## Crystals of space group R3m: elastic constant C12 and elastic constant C33

This table holds calculated elastic constant C12 and elastic constant C33 for 20 crystals of space group R3m. The method is PET-OMat-S, and the program is UPET.

| crystal | C12 (GPa) | C33 (GPa) |
|---|---|---|
| GaB4PN4 | 136.8 | 696 |
| AlCoNi2 | 114.2 | 344 |
| Mn3CoN | 153.2 | 297 |
| AlBSbN | 55.8 | 243 |
| Si5Ge3Sn3C5 | 56.6 | 238 |
| Si3Ge2Sn2C3 | 56.8 | 235 |
| AgPdPt4Sn2 | 149.5 | 220 |
| HfTiC | 89.0 | 216 |
| Si9Ge | 45.5 | 179 |
| Ga2In3P5 | 39.1 | 133 |
| Pt2Re2SnSb | 173.7 | 132 |
| SrTiNi2As2 | 53.7 | 116 |
| AlGa4Sb2As3 | 30.9 | 110 |
| GaInSbAs | 30.1 | 95 |
| Mg5TeSe2S2 | 35.8 | 76 |
| Cu2IBr | 32.4 | 65 |
| Mg4Zn3CdTe8 | 26.2 | 64 |
| Mg3HgTe3Se | 28.9 | 59 |
| LiCoSeO | 62.9 | 38 |
| HgPbTeSe | 27.9 | 36 |

Elastic constant C33 ranges from 36 GPa for HgPbTeSe to 696 GPa for GaB4PN4. As elastic constant C12 rises, elastic constant C33 mostly rises too. Compare Pt2Re2SnSb with AlBSbN. With 173.7 GPa, Pt2Re2SnSb has the higher elastic constant C12 (against 55.8 GPa), yet its elastic constant C33 of 132 GPa is lower than the 243 GPa of AlBSbN. The tendency also fails for LiCoSeO and Ga2In3P5. Although the elastic constant C12 of LiCoSeO is higher (62.9 GPa against 39.1 GPa), its elastic constant C33 is lower (38 GPa against 133 GPa). Averaged over the 3 crystals that contain nitrogen, the elastic constant C33 is 412 GPa. Over the remaining crystals it is 139 GPa.